The Poisson's ratio and maximum zone-centre phonon frequency without LO shift of crystals of space group P3m1

I used UPET with PET-OMat-S to calculate the Poisson's ratio and maximum zone-centre phonon frequency without LO shift for 10 crystals of space group P3m1. The table gives the values I obtained.

```
crystal      Poisson's ratio  max. phonon at Γ, no LO shift (cm⁻¹)
CdHgTeS               0.3939                                240.91
NiAgAu4Sn6            0.3693                                226.37
Mn2Cd4Se3S3           0.3598                                298.59
MgZn2SeS2             0.3152                                340.19
ZrTiRuN3              0.3111                                596.46
TaNbC                 0.3014                                629.54
CoNiPt                0.2978                                273.59
Al6SbP5               0.2687                                449.42
Cr3Al2WC2             0.2409                                647.75
AlBAsN                0.2174                                811.65
```

The maximum zone-centre phonon frequency without LO shift ranges from 226.37 cm⁻¹ for NiAgAu4Sn6 to 811.65 cm⁻¹ for AlBAsN. In general I found that a higher maximum zone-centre phonon frequency without LO shift goes together with a lower Poisson's ratio, but not in every case. An example that breaks the pattern is MgZn2SeS2 compared with CoNiPt. Its maximum zone-centre phonon frequency without LO shift (340.19 cm⁻¹) is higher than that of CoNiPt (273.59 cm⁻¹), and still its Poisson's ratio (0.3152) is higher than the 0.2978 of CoNiPt. The 3 crystals that contain aluminium have a mean maximum zone-centre phonon frequency without LO shift of 636.27 cm⁻¹, while the others have a mean of 372.24 cm⁻¹.

Calculations like these do not show whether all of these crystals can actually be made, and some of them exist only on paper.